The following table gives the calculated outward shift of the neighbours, defect formation energy and maximum shift of a host atom of 9 carbon vacancies. The calculations were carried out with PBE in GPAW 26.7.0.

<table>
<tr><th>crystal</th><th>crystal structure</th><th>defect</th><th>mean outward shift of neighbours (Å)</th><th>defect formation energy (eV)</th><th>max. shift of a host atom (Å)</th></tr>
<tr><td>WC</td><td>WC type</td><td>C vacancy, −3% biaxial strain in the (0001) plane, cell of 35 atoms</td><td>0.01</td><td>2.360</td><td>0.04</td></tr>
<tr><td>Si7C</td><td>P-43m</td><td>C vacancy, cell of 31 atoms</td><td>0.07</td><td>3.235</td><td>0.07</td></tr>
<tr><td>HfTa3WC5</td><td>R3m</td><td>C vacancy (site 3 of 5), cell of 29 atoms</td><td>0.09</td><td>0.403</td><td>0.11</td></tr>
<tr><td>NbGaC2</td><td>P6_3mc</td><td>C vacancy (next to 1 Ga and 3 Nb), cell of 31 atoms</td><td>−0.01</td><td>1.367</td><td>0.17</td></tr>
<tr><td>SiGe2C3</td><td>Cm</td><td>C vacancy (site 1 of 3), cell of 35 atoms</td><td>0.20</td><td>1.757</td><td>0.28</td></tr>
<tr><td>Zn5TeC2</td><td>P-62m</td><td>C vacancy, −2% biaxial strain in the (0001) plane, cell of 23 atoms</td><td>−0.17</td><td>−0.025</td><td>0.31</td></tr>
<tr><td>WSiC2</td><td>P6_3mc</td><td>C vacancy (next to 3 Si and 1 W), cell of 31 atoms</td><td>−0.16</td><td>1.353</td><td>0.33</td></tr>
<tr><td>Si6SnC</td><td>P-42m</td><td>C vacancy, cell of 31 atoms</td><td>−0.01</td><td>0.472</td><td>0.41</td></tr>
<tr><td>Si3Ge3C2</td><td>P3m1</td><td>C vacancy (next to 3 Ge and 1 Si), cell of 31 atoms</td><td>−0.18</td><td>−0.308</td><td>0.67</td></tr>
</table>

Among the crystals listed, the C vacancy in Si7C has the highest defect formation energy, at 3.235 eV, whereas the lowest defect formation energy, −0.308 eV, belongs to the C vacancy in Si3Ge3C2. The defect formation energy and the maximum shift of a host atom are broadly related in the opposite sense, a higher defect formation energy usually going with a smaller maximum shift of a host atom. Comparison of the C vacancy in SiGe2C3 with the C vacancy in HfTa3WC5 shows a departure from this pattern. The defect formation energy of the C vacancy in SiGe2C3 is higher (1.757 eV compared with 0.403 eV), whereas its maximum shift of a host atom is larger (0.28 Å compared with 0.11 Å). Energies are given for neutral defects. The pure elements serve as the reservoirs with which atoms are exchanged.